**Calculated change in volume per atom, substitution energy and distance to the site's neighbours for titanium-doped crystals**

Using MACE 0.3.16 and MACE-MPA-0, I worked out the change in volume per atom, substitution energy and distance to the site's neighbours of 7 titanium-doped crystals. The results are gathered in the table.

\begin{tabular}{lrrrrr}
\hline
crystal & crystal structure & defect & change in volume (\%) & substitution energy (eV) & mean distance to neighbours (Å) \\
\hline
GaP & wurtzite & Ti-doped, cell of 36 atoms & 0.32 & 0.220 & 2.4015 \\
ZrHf3O8 & Pmm2 & Ti-doped, cell of 24 atoms & -0.52 & 1.705 & 1.8913 \\
HfNb3C4 & R-3m & Ti-doped, cell of 32 atoms & -1.05 & 0.341 & 2.2422 \\
GaIn2As2P & Imm2 & Ti-doped, cell of 30 atoms & -1.17 & 0.167 & 2.5064 \\
NbIr & P4/mmm & Ti-doped, cell of 32 atoms & -0.47 & -0.414 & 2.8242 \\
CaAl2O4 & P2\_1/m & Ti-doped, cell of 56 atoms & 1.20 & 0.576 & 1.9718 \\
Zr2Ni & I4/mcm & Ti-doped, cell of 24 atoms & -1.18 & 0.279 & 3.1366 \\
\hline
\end{tabular}

The distances to the site's neighbours range from 1.8913 Å for Ti-doped ZrHf3O8 up to 3.1366 Å for Ti-doped Zr2Ni. As a rule of thumb, the substitution energy and the distance to the site's neighbours pull in opposite directions here: where the substitution energy is higher, the distance to the site's neighbours tends to be smaller. The rule does not hold for Ti-doped Zr2Ni compared with Ti-doped GaIn2As2P. Its substitution energy is higher (0.279 eV versus 0.167 eV), but its distance to the site's neighbours is larger (3.1366 Å versus 2.5064 Å). Each defect is neutral, and its energy is given for atoms exchanged with the pure elements.